The table below gives the elastic constant C33, static permittivity, elastic constant C13 and Poisson's ratio of 7 crystals that contain oxygen, as calculated with r2SCAN in the unnamed plane-wave code.

```
crystal	structure	C33 (GPa)	static relative permittivity	C13 (GPa)	Poisson's ratio
TiO2	I4_1/amd	210.62	46.92	153.4	0.359
LiNbO3	R-3	132.28	21.56	19.3	0.304
Lu2MgHfO6	R3	203.62	14.27	86.9	0.283
LiCoO2	R-3m	242.22	13.19	68.1	0.242
GaInO3	P6_3/mmc	297.42	11.77	140.8	0.316
Al3GaO6	R-3	351.93	9.84	79.8	0.243
GeO2	P3_121	111.31	5.92	25.3	0.230
```

A tendency is apparent: the static permittivity is mostly higher in those crystals where the Poisson's ratio is higher. An exception is found in GaInO3 and Lu2MgHfO6. The Poisson's ratio of GaInO3 is higher (0.316 against 0.283), but its static permittivity, at 11.77, is lower than that of Lu2MgHfO6, at 14.27. The highest static permittivity in the table belongs to TiO2 (46.92). The lowest is that of GeO2 (5.92).